The net spin moment per atom and mean nearest-neighbour distance of 8 single layers that contain selenium are given below. These values come from calculations with LDA in CP2K 2026.2.

```
crystal      net moment per atom (μB)  mean nearest-neighbour distance (Å)
VSbSe4                            0.0                                2.504
V3Se4S2                           0.2                                2.356
CrAsSe4                           0.3                                2.456
CrPSe4                            0.5                                2.263
CrSe2                             0.7                                2.438
MnBi2Te2Se2                       0.7                                2.828
MnPSe3                            0.9                                2.292
Cr3Se4                            1.4                                2.479
```

Now we compare the net spin moment per atom with the mean nearest-neighbour distance. In this table, no clear relation between them can be seen. The net spin moment per atom ranges from 0.0 μB for VSbSe4 to 1.4 μB for Cr3Se4. So Cr3Se4 has the largest value, and VSbSe4 has the smallest.